Formation energy and minimum direct gap for a set of crystals that contain aluminium

This entry covers 13 crystals that contain aluminium. Their formation energy and minimum direct gap were calculated with PBE, using Quantum ESPRESSO 7.5. Mean atomic masses are taken from the formulas.

| crystal | formation energy (eV/atom) | minimum direct gap (eV) | mean atomic mass (u) |
|---|---|---|---|
| Al4GaIn2Sb7 (Imm2) | -0.15 | 0.29 | 89.97 |
| Al5Sb4P (R3m) | -0.21 | 0.23 | 65.29 |
| Al5Sb2As3 (R3m) | -0.33 | 0.47 | 60.32 |
| AlGa3InAs5 (Imm2) | -0.34 | 0.19 | 72.56 |
| Al2GaBP4 (Pm) | -0.37 | 0.84 | 32.30 |
| Sc3AlGaN5 (Imm2) | -1.34 | 1.11 | 30.16 |
| LuSc6AlN8 (Pmm2) | -1.79 | 0.19 | 36.48 |
| AlSbO4 (P3_221) | -1.84 | 2.75 | 35.46 |
| ScAlIn2O6 (Cm) | -2.28 | 2.17 | 39.76 |
| LaAl2BiO6 (P-3m1) | -2.47 | 2.52 | 49.78 |
| AlTlF4 (I4/mcm) | -2.97 | 4.26 | 51.23 |
| LaYAl2O6 (P-3m1) | -3.12 | 3.67 | 37.78 |
| LuAlO3 (Cm) | -3.24 | 3.88 | 49.99 |

Where the minimum direct gap is larger, the formation energy is mostly lower. Al5Sb2As3 has a larger minimum direct gap than LuSc6AlN8, at 0.47 eV against 0.19 eV. Yet its formation energy is higher, at -0.33 eV/atom against -1.79 eV/atom. Al4GaIn2Sb7 and AlGa3InAs5 form a further exception. Al4GaIn2Sb7 has the larger minimum direct gap, 0.29 eV against 0.19 eV, yet its formation energy is higher, -0.15 eV/atom against -0.34 eV/atom.